### Films that contain indium: band gap, electron affinity and ionisation energy

The following 11 films that contain indium were calculated with PBE in SIESTA 5.4.2, and the table reports their band gap, electron affinity and ionisation energy. The geometries were taken from an earlier relaxation performed with r2SCAN.

```
crystal	crystal structure	film	band gap (eV)	electron affinity (eV)	ionisation energy (eV)
AlInP2(11-20)	R3m	6.0 Å	0.7	4.7	5.342
InP(11-20)	wurtzite	8.4 Å	1.7	3.7	5.309
ScIn2N3(100)	Cmc2_1	10.7 Å	1.3	4.0	5.296
In3AsP2(100)	Imm2	4.2 Å	1.8	3.3	5.173
InCuSeS(010)	Cc	11.9 Å	0.7	4.2	4.923
AlGaIn4As6(010)	Cm	6.3 Å	0.6	4.2	4.808
AlIn2SbAs2(010)	Imm2	4.3 Å	1.1	3.5	4.595
GaInBiAs(11-20)	R3m	11.0 Å	0.4	3.8	4.258
Sc2InN3(010)	Immm	9.2 Å	1.2	2.6	3.830
YSc2In2N5(010)	Imm2	4.6 Å	1.1	2.6	3.711
Sc4InN5(110)	I4/mmm	9.1 Å	0.9	2.8	3.617
```

The ionisation energies and electron affinities broadly follow each other: where the ionisation energy is higher, the electron affinity is mostly larger too. InP(11-20) and AlGaIn4As6(010) run counter to this tendency. InP(11-20) has the higher ionisation energy of the two, 5.309 eV against 4.808 eV, but a smaller electron affinity, 3.7 eV against 4.2 eV. A further exception is In3AsP2(100) compared with GaInBiAs(11-20): the ionisation energy of In3AsP2(100) is higher (5.173 eV against 4.258 eV), yet its electron affinity is smaller (3.3 eV against 3.8 eV).